## Table of mean nearest-neighbour distance and surface energy for films that contain silicon

Calculations with r2SCAN in the unnamed plane-wave code give the mean nearest-neighbour distance and surface energy listed below for 14 films that contain silicon.

| crystal | crystal structure | film | mean nearest-neighbour distance (Å) | surface energy (J/m²) |
|---|---|---|---|---|
| SrSi2(001) | P4_132 | 6.6 Å | 2.6248 | 0.9 |
| RuSi(110) | CsCl type | 6.2 Å | 2.4867 | 1.8 |
| TiPdSi2(010) | Pmc2_1 | 14.3 Å | 2.4301 | 1.4 |
| W2MoSi6(100) | C2/m | 3.9 Å | 2.4261 | 2.4 |
| CeCo2Si2(100) | I4/mmm | 5.8 Å | 2.3694 | 2.1 |
| CoIrSiGe(100) | P2_1 | 14.1 Å | 2.3605 | 1.3 |
| NiPt3Si4(010) | P2_1/m | 8.8 Å | 2.3285 | 1.7 |
| NiPtSi2(010) | Pmc2_1 | 5.9 Å | 2.2988 | 2.2 |
| NiSi(001) | P2_13 | 6.7 Å | 2.2971 | 1.0 |
| SrCu2SiS4(100) | I-42m | 9.2 Å | 2.2795 | 0.4 |
| Zr2TaSiC4(11-20) | P3m1 | 6.8 Å | 1.9954 | 1.6 |
| WMoSi2C4(11-20) | P3m1 | 7.7 Å | 1.8821 | 2.1 |
| SiGeO4(100) | Cmmm | 12.3 Å | 1.7633 | 1.3 |
| Mg2ZnSi3N6(010) | Cm | 9.2 Å | 1.7601 | 1.2 |

Knowing the surface energy of a crystal in this table gives no clear indication of its mean nearest-neighbour distance. The largest mean nearest-neighbour distance in the table belongs to SrSi2(001), at 2.6248 Å, and the smallest to Mg2ZnSi3N6(010), at 1.7601 Å.